# Crystals that contain tantalum compared by shear modulus, Poisson's ratio and transverse speed of sound

Below are 11 crystals that contain tantalum. The shear modulus, Poisson's ratio and transverse speed of sound shown for them are PET-MAD-S 1.6 results from UPET.

| crystal | structure | shear modulus (GPa) | Poisson's ratio | transverse speed of sound (km/s) |
|---|---|---|---|---|
| TaNbN2 | Pmm2 | 214.6 | 0.190 | 4.31 |
| Ta4VCN4 | Cm | 223.7 | 0.189 | 4.10 |
| Ta2Nb2N5 | Cm | 131.0 | 0.287 | 3.59 |
| Ba2TaInO6 | P4/mmm | 86.9 | 0.250 | 3.37 |
| Ta2NbWO8 | P2/m | 102.2 | 0.324 | 3.34 |
| Ta3Nb2C5 | C2/m | 125.7 | 0.275 | 3.28 |
| TaWMoAs3 | Amm2 | 109.0 | 0.247 | 3.09 |
| TaAs | I4_1md | 92.1 | 0.246 | 2.74 |
| Ta4RuOs3 | C2 | 91.9 | 0.304 | 2.25 |
| TiTaMo2 | Heusler | 47.3 | 0.375 | 2.11 |
| TaNb7 | I4/mmm | 13.4 | 0.441 | 1.19 |

Put the transverse speed of sound next to the shear modulus. Where the transverse speed of sound is higher, the shear modulus is mostly higher as well. Not every pair follows this. For Ba2TaInO6, the transverse speed of sound is 3.37 km/s, above the 3.09 km/s of TaWMoAs3. But the shear modulus of Ba2TaInO6 is 86.9 GPa, which is lower than the 109.0 GPa of TaWMoAs3. In the table, TaNbN2 has the highest transverse speed of sound. That value is 4.31 km/s. At the other end sits TaNb7, with 1.19 km/s. Group the crystals. The 3 that contain nitrogen have a mean transverse speed of sound of 4.00 km/s. The remaining ones have a mean of 2.67 km/s.